**Data set of band gap, density and mean nearest-neighbour distance for crystals that contain yttrium**

The table below contains 7 crystals that contain yttrium. For each of them it gives the band gap, density and mean nearest-neighbour distance, which were calculated with PBE+D3(BJ) using VASP.

```
crystal   structure  band gap (eV)  density (g/cm³)  mean nearest-neighbour distance (Å)
YBiTe2         P3m1          0.000             7.08                                 3.05
YIO          P4/nmm          3.413             5.52                                 2.61
YI3           P-31m          2.584             4.73                                 3.02
YCuS2          Pnma          1.037             4.59                                 2.38
YB3As2N6       P3m1          0.000             4.20                                 1.78
YF3            Immm          7.160             4.04                                 2.25
LiYH2F2         R3m          3.478             3.07                                 2.20
```

Looking at the mean nearest-neighbour distance and the density side by side, the two tend to rise together. Not every pair follows the trend. YI3, whose mean nearest-neighbour distance is larger than that of YIO (3.02 Å versus 2.61 Å), has a density of 4.73 g/cm³, which is lower than the 5.52 g/cm³ found for YIO. The density ranges from 3.07 g/cm³ for LiYH2F2 to 7.08 g/cm³ for YBiTe2. YBiTe2 and YI3 have nearly the same mean nearest-neighbour distance (3.05 Å and 3.02 Å), but clearly different values of the density: 7.08 g/cm³ and 4.73 g/cm³.